For 12 cobalt vacancies, we calculated the outward shift of the neighbours and maximum shift of a host atom with MEAM, using LAMMPS 22 Jul 2025. The results are collected in the table.

| crystal | crystal structure | defect | mean outward shift of neighbours (Å) | max. shift of a host atom (Å) |
|---|---|---|---|---|
| CoNi | R-3m | Co vacancy, cell of 31 atoms | -0.004 | 0.012 |
| CoPd3 | Cu3Au type | Co vacancy, cell of 31 atoms | 0.012 | 0.012 |
| MnCoNi6 | P4/mmm | Co vacancy, cell of 31 atoms | -0.012 | 0.017 |
| FeCo2Ni | P3m1 | Co vacancy (next to 9 Co and 3 Fe), cell of 35 atoms | -0.011 | 0.034 |
| MnCo2Ni | Pmm2 | Co vacancy (next to 6 Co, 4 Mn and 2 Ni), cell of 31 atoms | -0.006 | 0.051 |
| AlCo | CsCl type | Co vacancy, cell of 31 atoms | -0.065 | 0.065 |
| Al9Co7 | Pm-3m | Co vacancy (site 2 of 3), cell of 31 atoms | -0.070 | 0.081 |
| TiCo2 | cubic Laves | Co vacancy, cell of 23 atoms | -0.076 | 0.087 |
| Al3Co2Ni | P-3m1 | Co vacancy, cell of 35 atoms | -0.046 | 0.089 |
| FeCo | C2/m | Co vacancy (14-fold site), cell of 23 atoms | -0.027 | 0.097 |
| Fe6Co5Ni | Pmmm | Co vacancy (site 1 of 3), cell of 23 atoms | -0.115 | 0.125 |
| MnFeCoNi5 | P4/mmm | Co vacancy, cell of 31 atoms | -0.013 | 0.127 |

With 0.012 Å, the outward shift of the neighbours of the Co vacancy in CoPd3 is the largest in this table. The outward shift of the neighbours of the Co vacancy in Fe6Co5Ni, -0.115 Å, is the smallest. On the whole, the outward shift of the neighbours falls as the maximum shift of a host atom rises: where the maximum shift of a host atom is larger, the outward shift of the neighbours is mostly smaller.

The Co vacancy in MnFeCoNi5 and the Co vacancy in Al9Co7 go against this tendency. The maximum shift of a host atom is 0.127 Å for the Co vacancy in MnFeCoNi5 and 0.081 Å for the Co vacancy in Al9Co7, so it is larger for the Co vacancy in MnFeCoNi5, but the outward shift of the neighbours of the Co vacancy in MnFeCoNi5 is larger: -0.013 Å compared with -0.070 Å. The Co vacancy in Fe6Co5Ni and the Co vacancy in MnFeCoNi5 have nearly the same maximum shift of a host atom (0.125 Å and 0.127 Å), but their outward shift of the neighbours differs clearly: -0.115 Å against -0.013 Å.